Below are density and elastic constant C33 of 11 crystals that contain copper. All values come from PET-OMat-S calculations in UPET.

| crystal | density (g/cm³) | C33 (GPa) |
|---|---|---|
| La2CuAg (P4/mmm) | 7.11 | 70 |
| MgCuSe2 (R3m) | 4.29 | 74 |
| ScGaCu2Se4 (I-4) | 4.90 | 78 |
| CuInS2 (I-42d) | 4.63 | 84 |
| NiCuTe2 (P-3m1) | 8.00 | 107 |
| CaGaCuP2 (I-4m2) | 4.28 | 109 |
| SrZnCuGe2 (I-4m2) | 6.10 | 115 |
| Cu4Ag3Pt (R3m) | 10.95 | 192 |
| Fe6CuSn4 (R-3m) | 8.33 | 194 |
| Al4CuPt3 (R3) | 10.77 | 232 |
| CoNiCu (P3m1) | 9.01 | 319 |

Where the density is higher, the elastic constant C33 is mostly higher as well. La2CuAg departs from this. Its density is higher than that of CaGaCuP2 (7.11 g/cm³ against 4.28 g/cm³), yet its elastic constant C33 is lower (70 GPa against 109 GPa). CoNiCu has the highest elastic constant C33 in the table, 319 GPa. The lowest elastic constant C33, 70 GPa, belongs to La2CuAg.